### Computed elastic constant C44 and entropy at 298 K of crystals that contain magnesium

The following elastic constant C44 and entropy at 298 K values were obtained from VASP calculations with PBEsol. The set comprised 10 crystals that contain magnesium.

```
crystal           C44 (GPa)  entropy at 298 K (J/(K·mol of atoms))
MgO (P4_2/mnm)         44.6                                  15.09
MgZnO2 (R-3m)          70.7                                  18.54
MgF2 (rutile)          53.4                                  19.22
MgRh (CsCl type)       82.4                                  29.86
MgHgS2 (R3m)           14.2                                  34.49
MgGeSe3 (R-3)          17.6                                  35.85
SrMg2 (P6_3/mmc)       16.8                                  38.83
MgZn2Te3 (I-4m2)       23.5                                  40.43
MgZn3Te4 (P-43m)       25.7                                  40.61
MgTl (CsCl type)        9.5                                  48.74
```

The upper end of the elastic constant C44 range was 82.4 GPa, for MgRh. The lower end was 9.5 GPa, for MgTl. A higher entropy at 298 K mostly went together with a lower elastic constant C44. Against the tendency, MgZn3Te4 shows a higher entropy at 298 K than MgHgS2 (40.61 J/(K·mol of atoms) vs. 34.49 J/(K·mol of atoms)), while its elastic constant C44 is higher (25.7 GPa vs. 14.2 GPa). Another departure from the tendency was recorded for MgRh against MgO. Although MgRh had the higher entropy at 298 K of the two (29.86 J/(K·mol of atoms) versus 15.09 J/(K·mol of atoms)), its elastic constant C44 was higher than that of MgO (82.4 GPa versus 44.6 GPa).